### Crystals of space group Imm2: mean nearest-neighbour distance and density

For 10 crystals of space group Imm2, the mean nearest-neighbour distance and density were calculated with MACE-MPA-0 in MACE, and the results are collected below. The mean atomic mass needs no calculation of the crystal, since it follows from the formula alone.

| crystal | mean nearest-neighbour distance (Å) | density (g/cm³) | mean atomic mass (u) |
|---|---|---|---|
| Si3Ge2O10 | 1.654 | 1.9 | 26.0 |
| ZrHfSi2O8 | 1.822 | 6.0 | 37.8 |
| AlBi3O6 | 2.090 | 8.3 | 75.0 |
| TaWN2 | 2.165 | 15.8 | 98.2 |
| TaNb2CN2 | 2.184 | 10.0 | 67.8 |
| Ni3Pt | 2.559 | 12.5 | 92.8 |
| CoNiPt | 2.574 | 13.6 | 104.2 |
| Ga2Te3 | 2.632 | 5.3 | 104.4 |
| ScTaV2Re2 | 2.704 | 11.9 | 116.7 |
| La2Tl2Sb2O | 2.730 | 7.7 | 135.2 |

The largest mean nearest-neighbour distance belongs to La2Tl2Sb2O (2.730 Å) and the smallest to Si3Ge2O10 (1.654 Å). The mean nearest-neighbour distance and the mean atomic mass largely go together: a larger mean nearest-neighbour distance usually comes with a higher mean atomic mass. One exception is TaNb2CN2, which has a larger mean nearest-neighbour distance than AlBi3O6 (2.184 Å against 2.090 Å) but a lower mean atomic mass (67.8 u against 75.0 u).